The table below lists the shear modulus, bulk modulus and elastic constant C11 I have calculated so far for 9 crystals that contain magnesium, using SevenNet-0 in SevenNet 0.13.0.

| crystal | shear modulus (GPa) | bulk modulus (GPa) | C11 (GPa) |
|---|---|---|---|
| MgTiO3 (R32) | 70.33 | 162.36 | 260.95 |
| MgMnO3 (R-3) | 66.29 | 148.24 | 253.16 |
| MgZnO2 (P3m1) | 44.04 | 123.74 | 187.58 |
| MgZnCd2O4 (R3m) | 26.94 | 101.65 | 141.32 |
| MgZn2Cd3O6 (P3m1) | 25.01 | 103.08 | 134.81 |
| MgZn2CdS4 (P3m1) | 22.32 | 59.35 | 89.97 |
| MgSiAs2 (I-42d) | 19.71 | 58.52 | 80.81 |
| Mg3Se2S (P3m1) | 17.30 | 48.05 | 75.41 |
| MgZn5Cd2Se8 (P3m1) | 17.24 | 50.76 | 73.59 |

I find the highest elastic constant C11 for MgTiO3, at 260.95 GPa, and the lowest elastic constant C11 for MgZn5Cd2Se8, at 73.59 GPa. Sorted by elastic constant C11, the crystals come in exactly the same order as when sorted by shear modulus, with no exception. Averaged over the 5 crystals that contain oxygen, the elastic constant C11 is 195.56 GPa. For the rest it is 79.94 GPa.